# Crystals that contain mercury: calculated mean nearest-neighbour distance, refractive index at 193 nm and density

The table below lists the mean nearest-neighbour distance, refractive index at 193 nm and density of 6 crystals that contain mercury, calculated with r2SCAN+rVV10 in VASP.

| crystal | structure | mean nearest-neighbour distance (Å) | refractive index at 193 nm | density (g/cm³) |
|---|---|---|---|---|
| CuAgHgSiSe4 | I-4 | 2.3994 | 2.1 | 6.2 |
| Cd3HgS4 | Pm-3m | 2.7292 | 1.5 | 6.8 |
| CdHgS2 | P4/mmm | 2.7346 | 1.3 | 7.6 |
| CdHg3S4 | Pm-3m | 2.7449 | 1.2 | 8.5 |
| HgS | rock salt | 2.7515 | 1.1 | 9.3 |
| HgGeSe | P3m1 | 2.7483 | 0.8 | 7.8 |

There is a broad tendency for a larger mean nearest-neighbour distance to go with a lower refractive index at 193 nm. HgS and HgGeSe go against this tendency. HgS has the larger mean nearest-neighbour distance (2.7515 Å against 2.7483 Å), yet its refractive index at 193 nm is higher (1.1 against 0.8). Of the crystals listed, CuAgHgSiSe4 has the highest refractive index at 193 nm (2.1) and HgGeSe the lowest (0.8).